Results for crystals that contain silicon: formation energy, band gap and mean nearest-neighbour distance

I have now computed formation energy, band gap and mean nearest-neighbour distance for 8 crystals that contain silicon with AM05, running SIESTA, and the results are collected in the following table.

| crystal | formation energy (eV/atom) | band gap (eV) | mean nearest-neighbour distance (Å) |
|---|---|---|---|
| Mg3ZnSi2O8 (R-3m) | −2.552 | 3.61 | 1.791 |
| ZrSiGe2O8 (Pmmm) | −2.151 | 1.00 | 1.891 |
| Cd4SiS6 (Cc) | −0.638 | 1.55 | 2.352 |
| Si8GeSn6C (Cm) | 0.302 | 0.00 | 2.357 |
| Si12GeSn (R3m) | 0.054 | 0.00 | 2.379 |
| Si7Ge9 (Cm) | 0.017 | 0.37 | 2.410 |
| CoPt3SiGe3 (Pm) | −0.473 | 0.00 | 2.412 |
| Ca3SiO (Imma) | −1.558 | 0.00 | 2.498 |

On the whole, a smaller band gap is mostly found in the crystals whose mean nearest-neighbour distance is larger. The trend does not hold for Si7Ge9 and Si8GeSn6C. Although the mean nearest-neighbour distance of Si7Ge9 is larger (2.410 Å compared with 2.357 Å), its band gap of 0.37 eV is larger than the 0.00 eV of Si8GeSn6C. Although Cd4SiS6 (2.352 Å) and Si12GeSn (2.379 Å) are nearly equal in mean nearest-neighbour distance, they differ clearly in band gap, with 1.55 eV and 0.00 eV respectively.